The table lists electron mean free path at 300 K, minimum optical phonon frequency, electron–phonon coupling constant and phonon-limited resistivity at 300 K for 8 crystals that contain titanium, calculated with r2SCAN in the unnamed code.

| crystal | structure | electron mean free path at 300 K (nm) | min. optical phonon at Γ (cm⁻¹) | electron–phonon coupling λ | resistivity from phonons at 300 K (μΩ cm) |
|---|---|---|---|---|---|
| TiTaAl6 | P4/mmm | 18 | 145 | 0.1 | 15.87 |
| Ti3GeC2 | P6_3/mmc | 10 | 84 | 0.3 | 16.91 |
| Ti2Cu | I4/mmm | 7 | 165 | 0.3 | 25.98 |
| TiNbB | P3m1 | 4 | 224 | 0.4 | 36.80 |
| TiTaC2 | R-3m | 6 | 181 | 0.5 | 15.82 |
| TiS | NiAs type | 3 | 245 | 0.6 | 51.88 |
| TiVC2 | R-3m | 4 | 219 | 0.6 | 28.34 |
| ZrTiN2 | P4/mmm | 3 | 224 | 1.1 | 25.98 |

TiS has the highest minimum optical phonon frequency in the table (245 cm⁻¹), and Ti3GeC2 has the lowest minimum optical phonon frequency (84 cm⁻¹). Crystals with a longer electron mean free path at 300 K tend to have a lower minimum optical phonon frequency. An exception: TiTaAl6 has a longer electron mean free path at 300 K than Ti3GeC2 (18 nm against 10 nm), yet its minimum optical phonon frequency is higher (145 cm⁻¹ against 84 cm⁻¹).